The table below lists the calculated surface energy and work function of 10 films with (100) faces. All values were obtained with PBEsol in SIESTA.

```
crystal,crystal structure,film,surface energy (J/m²),work function (eV)
CoNi2(100),C2/m,6.0 Å,2.8,5.066
GaNi2As(100),Pmn2_1,5.1 Å,1.7,4.605
ZrCuSi2(100),P4/nmm,3.7 Å,2.1,4.489
NiRuMo(100),C2/m,9.3 Å,2.9,4.234
V3Co2RuSi3(100),Imm2,7.7 Å,2.2,4.222
ZnCu2(100),I4/mmm,6.6 Å,2.1,3.988
NbAl2Ni(100),I-4m2,9.4 Å,2.1,3.935
TiCd(100),P4/nmm,8.6 Å,1.6,3.429
LaMnSi(100),P4/nmm,6.0 Å,1.5,2.379
Ba3LaAs2(100),Immm,7.0 Å,0.6,1.273
```

Crystals with a higher surface energy tend to have a larger work function as well. An exception is V3Co2RuSi3(100): its surface energy is higher than that of GaNi2As(100) (2.2 J/m² against 1.7 J/m²), yet its work function is smaller (4.222 eV against 4.605 eV). The work function ranges from 1.273 eV for Ba3LaAs2(100) up to 5.066 eV for CoNi2(100).